## Crystals of space group C2 and their volume per atom, Poisson's ratio, minimum optical phonon frequency and maximum zone-centre phonon frequency without LO shift

We calculated the volume per atom, Poisson's ratio, minimum optical phonon frequency and maximum zone-centre phonon frequency without LO shift of 6 crystals of space group C2 at the EAM level with LAMMPS. The values are listed in the table below.

\begin{tabular}{lrrrr}
\hline
crystal & volume per atom (Å³) & Poisson's ratio & min. optical phonon at Γ (cm⁻¹) & max. phonon at Γ, no LO shift (cm⁻¹) \\
\hline
Co4Ag & 12.5 & 0.369 & 61 & 287.8 \\
FeNi2Pd2Pt & 12.9 & 0.365 & 84 & 262.0 \\
CoNi3Pd2 & 12.5 & 0.352 & 84 & 267.3 \\
CoCu & 11.4 & 0.311 & 121 & 302.6 \\
CoNiCu & 11.3 & 0.308 & 130 & 309.3 \\
W3Mo5 & 15.8 & 0.293 & 101 & 277.8 \\
\hline
\end{tabular}

W3Mo5 shows the largest volume per atom of all entries, 15.8 Å³. At the other end of the range lies CoNiCu, with 11.3 Å³. There is a general tendency for the maximum zone-centre phonon frequency without LO shift to decrease as the volume per atom increases. W3Mo5 and FeNi2Pd2Pt depart from this trend: W3Mo5 has the larger volume per atom (15.8 Å³ against 12.9 Å³), yet its maximum zone-centre phonon frequency without LO shift is higher (277.8 cm⁻¹ against 262.0 cm⁻¹).